**Lattice parameter a and net spin moment per atom across a set of crystals of space group Fm-3m that contain boron**

In VASP 6.6.1, with PBE, the lattice parameter a and net spin moment per atom were calculated for 14 crystals of space group Fm-3m that contain boron, and the table reports the results.

```
crystal	a (Å)	net moment per atom (μB)
Cd2Co21B6	10.586	0.82
Mn21In2B6	10.706	0.79
Lu2Fe21B6	10.796	1.45
Fe20Sn3B6	10.826	1.35
In2Co21B6	10.576	0.74
Ta2Co21B6	10.486	0.65
Mg3Ni20B6	10.550	0.00
Nb2Co21B6	10.494	0.65
Mn15Cr8B6	10.538	0.06
Hf2Co21B6	10.542	0.68
Zr3Ni20B6	10.675	0.00
Mn21Sn2B6	10.695	0.75
Zn2GaNi20B6	10.490	0.00
V2Co21B6	10.397	0.64
```

Taken over the whole table, a larger lattice parameter a is mostly found together with a larger net spin moment per atom. Compare Ta2Co21B6 and Mg3Ni20B6. Although the net spin moment per atom of Ta2Co21B6 is larger (0.65 μB against 0.00 μB), its lattice parameter a (10.486 Å) is smaller than the 10.550 Å of Mg3Ni20B6. Of the entries, 3 contain nickel, and their mean net spin moment per atom is 0.00 μB, compared with 0.78 μB for the remaining crystals.